This table holds substitution energy, change in volume per atom and distance to the site's neighbours for 17 zinc-doped crystals, each obtained from r2SCAN calculations run in the unnamed plane-wave code.

| crystal | crystal structure | defect | substitution energy (eV) | change in volume (%) | mean distance to neighbours (Å) |
|---|---|---|---|---|---|
| GeTe | R3m | Zn-doped, cell of 32 atoms | -0.430 | 0.81 | 3.2218 |
| V3Cu2 | I4/mmm | Zn-doped, cell of 25 atoms | -0.126 | 0.65 | 2.7191 |
| Hg3TeS2 | P3m1 | Zn-doped, cell of 24 atoms | -0.959 | -2.12 | 2.4817 |
| SrTiO3 | cubic perovskite | Zn-doped, cell of 40 atoms | 9.177 | 0.51 | 2.0110 |
| Ti10Ga6C | P-31m | Zn-doped, cell of 51 atoms | 1.050 | -0.04 | 2.8323 |
| Nb | bcc | Zn-doped, cell of 32 atoms | 0.030 | -0.70 | 2.8429 |
| GaInSb2 | P3m1 | Zn-doped, cell of 36 atoms | 0.335 | -1.85 | 2.6248 |
| CoSi | CsCl type | Zn-doped, cell of 32 atoms | 3.482 | 1.47 | 2.4772 |
| LiNb3O8 | Cmcm | Zn-doped, cell of 48 atoms | 2.448 | 0.14 | 1.8613 |
| ScAl | R-3m | Zn-doped, +4.5% biaxial strain in the (111) plane, cell of 32 atoms | 0.054 | -0.10 | 2.9568 |
| Ga2InSbAs2 | Imm2 | Zn-doped, −1% biaxial strain in the (001) plane, cell of 30 atoms | 0.265 | -0.34 | 2.4968 |
| Ti2Ga | P6_3/mmc | Zn-doped, cell of 36 atoms | 1.004 | 0.00 | 2.8093 |
| HfMoAs4 | Cm | Zn-doped, cell of 36 atoms | 1.035 | -0.04 | 2.9234 |
| Al5GaAs3P3 | P3m1 | Zn-doped, cell of 48 atoms | 1.423 | -0.12 | 2.4200 |
| AlPd | P2_13 | Zn-doped, cell of 32 atoms | 0.968 | 0.01 | 2.6338 |
| Cu4O3 | I4_1/amd | Zn-doped, cell of 28 atoms | -1.225 | 0.73 | 1.9919 |
| Sc3Ga2InN6 | Cm | Zn-doped, cell of 24 atoms | 1.785 | 0.57 | 2.2245 |

The change in volume per atom ranges from -2.12 % for Zn-doped Hg3TeS2 to 1.47 % for Zn-doped CoSi. Change in volume per atom and distance to the site's neighbours look unrelated across these entries.

Energies are given for neutral defects, with atoms exchanged with the pure elements.